## Poisson's ratio, transverse speed of sound, mean nearest-neighbour distance and Young's modulus of crystals that contain tantalum

Using UPET with PET-MAD-S 1.6, we calculated the Poisson's ratio, transverse speed of sound, mean nearest-neighbour distance and Young's modulus of 11 crystals that contain tantalum. The table summarises these values.

```
crystal    structure  Poisson's ratio  transverse speed of sound (km/s)  mean nearest-neighbour distance (Å)  Young's modulus (GPa)
Ta8CN7            Pm           0.3631                              2.37                                2.009                    188
La2TaNbS8         C2           0.3252                              2.41                                2.447                     73
ZrTaNb2N4        R3m           0.3173                              3.22                                2.196                    261
Ta3Mo5          Pmmm           0.2984                              2.53                                2.749                    213
Ta3MoC4         Pmmm           0.2835                              3.23                                2.205                    350
Ta2NbC3         Immm           0.2627                              3.37                                2.220                    348
TaNbC2         Fd-3m           0.2625                              3.43                                2.230                    328
ScTaInC         P3m1           0.2468                              2.74                                2.423                    164
TaAl6W        P4/mmm           0.2311                              3.53                                2.695                    221
HfTaC2        P4/mmm           0.2301                              3.41                                2.268                    390
Ta3Al2C5        C2/m           0.2133                              4.35                                2.150                    476
```

For the Poisson's ratio, the two extremes are Ta8CN7, at 0.3631, and Ta3Al2C5, at 0.2133. There is a general tendency for the Poisson's ratio to be lower in crystals whose transverse speed of sound is higher. Not every pair follows this. Although Ta3MoC4 has a higher transverse speed of sound than ScTaInC (3.23 km/s against 2.74 km/s), its Poisson's ratio is higher (0.2835 against 0.2468).